## A table of distance to the site's neighbours and change in volume per atom for point defects in crystals that contain silicon

What follows is a table of 11 point defects in crystals that contain silicon with their distance to the site's neighbours and change in volume per atom, each value calculated with PET-OMAD-S in UPET.

| crystal | crystal structure | defect | mean distance to neighbours (Å) | change in volume (%) |
|---|---|---|---|---|
| SiGe3O8 | P2/m | 6.25% F | 2.02 | 1.92 |
| Si4Ge3Sn4C5 | Pm | 20% P | 2.29 | 7.13 |
| Si9Ge | R3m | 11.1% P | 2.33 | -0.33 |
| Si5Ge3 | Cm | P-doped, cell of 32 atoms | 2.34 | -0.39 |
| Si2Ge | P3m1 | 25% Ga | 2.45 | 0.10 |
| LaRu2Si2 | I4/mmm | Ag-doped, cell of 25 atoms | 2.52 | 0.48 |
| ZnSiAs2 | I-42d | Sb-doped, cell of 32 atoms | 2.61 | 2.24 |
| LaIrSi3 | I4mm | 3.7% Al | 2.62 | 0.46 |
| Si5Ge4Sn | R3m | 25% Sb | 2.63 | 5.89 |
| SiGeSn2 | R-3m | 25% Ga | 2.63 | -0.44 |
| WSiGe | I4mm | Bi-doped, cell of 27 atoms | 2.78 | 3.70 |

Of all the crystals in the table, Si4Ge3Sn4C5 with 20% P has the largest change in volume per atom, at 7.13 %, while SiGeSn2 with 25% Ga has the smallest, at -0.44 %. I looked for a link between the distance to the site's neighbours and the change in volume per atom, but within this table there is none that stands out.